Point defects in crystals that contain nitrogen compared by maximum atomic spin moment and gap between filled and empty levels

For 8 point defects in crystals that contain nitrogen we have calculated the maximum atomic spin moment and gap between filled and empty levels with BLYP, using VASP, and the results are collected in the following table. The geometries entering these calculations come from a prior relaxation with r2SCAN.

```
crystal    crystal structure                                               defect  max. spin moment of an atom (μB)  gap between filled and empty levels (eV)
SiC2N4                 Pn-3m                           Ga-doped, cell of 56 atoms                              0.05                                     0.000
Mg2SiSnN4                 Pc            N vacancy (site 1 of 4), cell of 31 atoms                              0.13                                     0.191
GaAlN2                   R3m  N vacancy (next to 3 Al and 1 Ga), cell of 27 atoms                              0.18                                     0.067
ZnH8Br2N4               C2/m                           Si-doped, cell of 30 atoms                              0.21                                     0.460
Mg2PN3                Cmc2_1                           In-doped, cell of 48 atoms                              0.26                                     0.073
Mg3BN3                P4/mmm                            C-doped, cell of 56 atoms                              0.26                                     0.000
CuCSN                    R3m                                             6.25% Cd                              0.27                                     0.234
InN              zinc blende                           Ag-doped, cell of 32 atoms                              0.37                                     0.000
```

For these crystals, knowing the maximum atomic spin moment tells us little about the gap between filled and empty levels, since the two are not clearly related here.